Below are the formation energy and volume per atom of 9 crystals that contain titanium. All values were calculated at the AM05 level with SIESTA.

| crystal | structure | formation energy (eV/atom) | volume per atom (Å³) |
|---|---|---|---|
| BaSrZrTiO6 | Pm | -3.3325 | 13.348 |
| CaTi2PbO6 | P4/mmm | -2.7821 | 11.819 |
| TiSi3O8 | P3m1 | -2.7821 | 19.026 |
| TiSnPb2O6 | I4mm | -1.8671 | 13.108 |
| Ti2NbN3 | Immm | -1.8396 | 9.744 |
| HfTiNbN3 | P3m1 | -1.7936 | 10.457 |
| TiVWN3 | Imm2 | -1.1728 | 9.311 |
| Zr2TiMoSi8 | P2 | -0.6596 | 14.734 |
| TiFeSb | half-Heusler | -0.3300 | 16.982 |

I see no clear relation between the formation energy and the volume per atom in this table. The formation energy ranges from -3.3325 eV/atom for BaSrZrTiO6 to -0.3300 eV/atom for TiFeSb.